# Mean nearest-neighbour distance and surface energy in films that contain iron from calculations

I calculated the mean nearest-neighbour distance and surface energy of 11 films that contain iron with MACE-MPA-0. The program used was MACE. The results are collected in the table.

| crystal | crystal structure | film | mean nearest-neighbour distance (Å) | surface energy (J/m²) |
|---|---|---|---|---|
| Ga3Fe(001) | P4_2/mnm | 9.7 Å | 2.404 | 1.273 |
| FePt(101) | P4/mmm | 8.7 Å | 2.643 | 1.716 |
| Fe3Ge(111) | Cu3Au type | 4.1 Å | 2.487 | 1.508 |
| FeS(001) | Pnma | 5.6 Å | 2.246 | 0.455 |
| FeGe(001) | P2_13 | 9.2 Å | 2.397 | 1.383 |
| CrFeAs(100) | P4/nmm | 8.9 Å | 2.442 | 1.360 |
| FeAgAs(001) | P4/nmm | 6.1 Å | 2.517 | 0.579 |
| Fe2As(100) | P4/nmm | 5.5 Å | 2.451 | 1.371 |
| Al2Fe(100) | I4/mmm | 8.9 Å | 2.486 | 2.026 |
| ThFe2SiC(100) | Cmcm | 5.8 Å | 2.070 | 1.879 |
| FeCo(110) | CsCl type | 6.0 Å | 2.431 | 2.376 |

In this table, the mean nearest-neighbour distance and the surface energy are not clearly related. The table spans values of the surface energy from 0.455 J/m² to 2.376 J/m². The top value is found for FeCo(110). The bottom value is found for FeS(001). Fe2As(100) has a mean nearest-neighbour distance of 2.451 Å, and FeCo(110) has 2.431 Å. These are nearly the same. Their values of surface energy, 1.371 J/m² and 2.376 J/m², are clearly different.